The table below lists the surface energy and mean nearest-neighbour distance of 13 films that contain iridium. I calculated all values with SevenNet-l3i5 in SevenNet 0.13.0.

| crystal | crystal structure | film | surface energy (J/m²) | mean nearest-neighbour distance (Å) |
|---|---|---|---|---|
| RhIr3(100) | I4/mmm | 5.7 Å | 2.307 | 2.719 |
| Al3Ir(010) | C2/m | 4.4 Å | 1.748 | 2.594 |
| CoIrSi2(010) | Pmc2_1 | 18.6 Å | 2.269 | 2.308 |
| PtIrSi2(010) | P2_1/m | 7.2 Å | 1.410 | 2.348 |
| IrWO5(110) | Amm2 | 6.8 Å | 1.030 | 1.827 |
| IrRu(110) | P4/mmm | 7.7 Å | 2.707 | 2.713 |
| CoNiIrSi6(100) | I4mm | 5.7 Å | 1.412 | 2.325 |
| LiIr(11-20) | WC type | 6.6 Å | 2.015 | 2.556 |
| TiIrO4(010) | P2_1/c | 9.2 Å | 1.221 | 1.900 |
| Ir2SiGe(100) | P2_1 | 4.8 Å | 1.025 | 2.399 |
| IrSnO4(100) | Cmmm | 10.0 Å | 1.349 | 2.003 |
| MgIr2Si(110) | Heusler | 4.2 Å | 1.205 | 2.439 |
| CoIrRu2(100) | I4/mmm | 5.6 Å | 2.970 | 2.649 |

The mean nearest-neighbour distance ranges from 1.827 Å for IrWO5(110) up to 2.719 Å for RhIr3(100). In most cases, the crystal with the larger mean nearest-neighbour distance also has the higher surface energy.

The tendency does not hold for Ir2SiGe(100) and IrSnO4(100): although the mean nearest-neighbour distance of Ir2SiGe(100) (2.399 Å) is larger than that of IrSnO4(100) (2.003 Å), the surface energy of Ir2SiGe(100) (1.025 J/m²) is lower than that of IrSnO4(100) (1.349 J/m²). The mean nearest-neighbour distance is nearly the same for CoIrSi2(010) and CoNiIrSi6(100) (2.308 Å and 2.325 Å), yet their surface energies differ clearly: 2.269 J/m² and 1.412 J/m².